This report covers 10 crystals with the half-Heusler structure. For each of them I calculated the effective electron mass and band gap with LDA in Elk, and the table gives the values. The starting point was a set of structures relaxed earlier with PBEsol.

\begin{tabular}{lrr}
\hline
crystal & electron mass (mₑ) & band gap (eV) \\
\hline
HfPtSi & 1.06 & 1.34 \\
HfNF & 1.03 & 3.79 \\
TiNiSi & 0.86 & 0.79 \\
TiCoAs & 1.02 & 1.35 \\
TiPtGe & 0.53 & 0.86 \\
ScPtSb & 1.17 & 0.68 \\
TiPdGe & 1.16 & 0.72 \\
VFeBi & 0.53 & 0.30 \\
ScPdSb & 0.84 & 0.31 \\
HfNiSi & 0.60 & 0.74 \\
\hline
\end{tabular}

In this table, the band gap and the effective electron mass show no clear connection. Among these results, VFeBi has the smallest band gap (0.30 eV) and HfNF the largest band gap (3.79 eV). Averaged over the 3 crystals that contain hafnium, the band gap is 1.96 eV. For the rest it is 0.72 eV. As is usual for LDA, the calculated band gaps are likely smaller than measured ones.